# Table of Debye temperature, elastic constant C44 and elastic constant C33: crystals that contain zirconium

We calculated the Debye temperature, elastic constant C44 and elastic constant C33 of 11 crystals that contain zirconium with rigid-ion Morse, using LAMMPS. The results are collected in the table.

```
crystal              elastic Debye temperature (K)  C44 (GPa)  C33 (GPa)
Ba2ZrO4 (I4/mmm)                            390.50       29.6        194
ZrO2 (I4_1/amd)                             524.14       32.2        228
ZrCoO3 (R-3)                                460.14       40.8        200
ZrTiO4 (I-4m2)                              597.32       52.7        245
Mg2ZrTiO6 (R3)                              610.90       53.7        226
BaZrFe2O6 (R3)                              493.57       55.9        215
Ba2Zr2Ge3O12 (R-3)                          434.36       65.0        203
SrCaZr2O6 (P4/mmm)                          623.75       65.5        415
Ba3ZrSn2O9 (P4/mmm)                         512.94       92.0        298
ZrGe2O6 (P-31m)                             766.50      175.7        385
Zr4GeO10 (R-3m)                             709.63      231.2        441
```

The highest Debye temperature in the table belongs to ZrGe2O6, at 766.50 K. The lowest belongs to Ba2ZrO4, at 390.50 K. Crystals with a higher Debye temperature mostly have a higher elastic constant C33 as well. Compare Mg2ZrTiO6 with Ba3ZrSn2O9. The Debye temperature of Mg2ZrTiO6 is higher (610.90 K against 512.94 K), while its elastic constant C33 is lower (226 GPa against 298 GPa), contrary to the tendency. Averaged over the 4 crystals that contain barium, the Debye temperature is 457.84 K. The remaining crystals give a mean of 613.20 K.